Using FLEUR with PBE, the density of states near the Fermi level and Fermi velocity were calculated for 11 crystals that contain gallium, and the results are gathered in the table. Before these calculations, all structures were relaxed with LDA. Only the mean atomic mass is not computed here. It is fixed by the formula of each crystal.

| crystal | DOS within 0.2 eV of the Fermi level (states/eV per atom) | mean Fermi velocity (×10⁵ m/s) | mean atomic mass (u) |
|---|---|---|---|
| GaNiAs (half-Heusler) | 0.32 | 7.0 | 68 |
| GaInAsN (P3m1) | 0.33 | 4.6 | 68 |
| Ga2SbP (Cm) | 0.34 | 9.2 | 73 |
| GaSi (rock salt) | 0.41 | 13.6 | 49 |
| GaSi (I-4m2) | 0.41 | 12.0 | 49 |
| GaSi (NiAs type) | 0.42 | 12.1 | 49 |
| TiNbGa2 (Pmmm) | 0.50 | 4.7 | 70 |
| GaSi (zinc blende) | 0.56 | 7.8 | 49 |
| MnCrGa2 (Heusler) | 0.59 | 3.7 | 62 |
| GaNiPd2 (Pmm2) | 0.72 | 2.8 | 85 |
| Ce3Ga (Cu3Au type) | 2.95 | 1.5 | 123 |

- There is a general trend for the Fermi velocity to be lower where the mean atomic mass is higher.
- Not every crystal follows this pattern. Compare Ga2SbP and MnCrGa2, whose mean atomic mass values are 73 u and 62 u, respectively. Although the mean atomic mass of Ga2SbP is higher, its Fermi velocity (9.2 ×10⁵ m/s) is higher than that of MnCrGa2 (3.7 ×10⁵ m/s).
- Of the crystals in the table, 4 contain silicon. Their mean Fermi velocity is 11.4 ×10⁵ m/s, against 4.8 ×10⁵ m/s for the others.